**Effective electron mass and minimum direct gap of crystals that contain magnesium**

For each of 13 crystals that contain magnesium the table gives effective electron mass and minimum direct gap from PBE+D3(BJ) calculations run in CP2K.

```
crystal,electron mass (mₑ),minimum direct gap (eV)
RbMgF3 (cubic perovskite),0.474,7.3
MgAl2S4 (R-3m),0.463,2.1
MgZn2CdTe4 (Cm),0.088,1.1
MgPbO2 (P4mm),0.523,2.3
MgS (rock salt),0.338,3.6
CaMg2Cl6 (C2/m),0.491,5.1
MgZn2Cd2S5 (R3m),0.161,1.4
NaMgF3 (cubic perovskite),0.554,6.5
BaSrMgTeO6 (F-43m),0.323,1.6
CaMg2Bi2 (P-3m1),0.042,0.6
MgCdSn2O6 (R3),0.205,1.6
MgI2 (CdI2 type),0.467,3.5
MgGeAs2 (I-42d),0.062,0.6
```

Crystals with a larger effective electron mass tend to have a larger minimum direct gap. Not every pair fits. Although the effective electron mass of MgPbO2 is larger than that of RbMgF3 (0.523 mₑ, 0.474 mₑ), its minimum direct gap, 2.3 eV, is smaller than the 7.3 eV of RbMgF3.